In this section we compare 7 crystals that contain gold. With PBE in VASP, we calculate their density, mean nearest-neighbour distance and density of states near the Fermi level, which the table lists.

```
crystal	structure	density (g/cm³)	mean nearest-neighbour distance (Å)	DOS within 0.2 eV of the Fermi level (states/eV per atom)
Zr4CoAu	I422	8.67	2.7846	1.285
FeAu7	Im-3m	17.07	2.8301	0.795
Au5Pt3	P4mm	19.17	2.8457	0.659
InNiAu	P6_3/mmc	11.90	2.7111	0.563
InAu	rock salt	10.86	2.8779	0.350
Zn2Ga2Au	Ccc2	8.51	2.6497	0.309
Li3AuF4	I4/mmm	5.19	2.1268	0.092
```

Of all the crystals here, InAu shows the largest mean nearest-neighbour distance, at 2.8779 Å, while Li3AuF4 shows the smallest mean nearest-neighbour distance, at 2.1268 Å. Crystals with a larger mean nearest-neighbour distance tend to have a higher density as well. Compared with FeAu7, InAu goes against the trend. It has a larger mean nearest-neighbour distance, 2.8779 Å instead of 2.8301 Å, and still its density of 10.86 g/cm³ is lower than the 17.07 g/cm³ of FeAu7.